Below are density of states near the Fermi level and change in volume per atom for 12 point defects in crystals that contain tungsten. They come from calculations with rev-vdW-DF2, carried out in VASP 6.6.1.

```
crystal	crystal structure	defect	DOS within 0.4 eV of the Fermi level (states/eV per atom)	change in volume (%)
NbWTe2S2	P-6m2	In-doped, cell of 24 atoms	0.699	4.191
Nb2W2SeS7	P3m1	14.3% Sb	0.325	3.018
WSnO5	Pmma	5% H	0.160	2.362
VWS4	P-6m2	Ta-doped, cell of 24 atoms	0.320	1.838
NbW2SnS8	P-6m2	Te-doped, cell of 36 atoms	0.255	2.151
TaWSe4	P-6m2	Sb-doped, cell of 24 atoms	0.524	4.127
TiWTe4	P-6m2	Sb-doped, cell of 24 atoms	0.580	-0.549
WSnSe4	P-6m2	Ta-doped, cell of 24 atoms	0.376	-0.249
TaWS4	P-3m1	4.17% As	0.355	0.484
Ti2WMoTe8	P3m1	Cl-doped, cell of 36 atoms	0.463	-0.585
TaWTe3Se	P3m1	In-doped, cell of 24 atoms	0.674	3.599
W4Te5S3	Pm	12.5% Ta	0.344	0.431
```

Knowing the density of states near the Fermi level of a crystal here says little about its change in volume per atom. In-doped NbWTe2S2 has the largest change in volume per atom here, at 4.191 %, and Cl-doped Ti2WMoTe8 the smallest, at −0.585 %.